This entry collects 13 crystals of space group P4/mmm that contain fluorine. For each one, the maximum zone-centre phonon frequency without LO shift and band gap were calculated with PBEsol, and the runs were done in Quantum ESPRESSO 7.5. Expect measured band gaps to be somewhat larger, since PBEsol usually gives smaller ones.

<table>
<tr><th>crystal</th><th>max. phonon at Γ, no LO shift (cm⁻¹)</th><th>band gap (eV)</th></tr>
<tr><td>Sr2AsF</td><td>229.43</td><td>0.000</td></tr>
<tr><td>GaH2F</td><td>1741.11</td><td>0.000</td></tr>
<tr><td>InH2F</td><td>1627.20</td><td>0.000</td></tr>
<tr><td>AlPbS2F</td><td>464.39</td><td>0.201</td></tr>
<tr><td>NaAgF2</td><td>280.12</td><td>0.261</td></tr>
<tr><td>CsAgClF</td><td>325.38</td><td>0.815</td></tr>
<tr><td>YBi2O4F</td><td>547.58</td><td>1.115</td></tr>
<tr><td>K2PdF4</td><td>529.26</td><td>1.333</td></tr>
<tr><td>CsBr2F</td><td>275.32</td><td>1.700</td></tr>
<tr><td>AlH2F</td><td>1954.40</td><td>1.929</td></tr>
<tr><td>SrPbF4</td><td>338.83</td><td>4.151</td></tr>
<tr><td>AlTlF4</td><td>613.39</td><td>4.163</td></tr>
<tr><td>CsKClF</td><td>205.36</td><td>4.374</td></tr>
</table>

The highest maximum zone-centre phonon frequency without LO shift in the table belongs to AlH2F, at 1954.40 cm⁻¹. At the other end, CsKClF has the lowest maximum zone-centre phonon frequency without LO shift, at 205.36 cm⁻¹. In this table the maximum zone-centre phonon frequency without LO shift and the band gap show no clear relation to each other. The series AlH2F 1954.40 cm⁻¹, GaH2F 1741.11 cm⁻¹, InH2F 1627.20 cm⁻¹ replaces one element by the next one down its group each time. The maximum zone-centre phonon frequency without LO shift decreases at each step.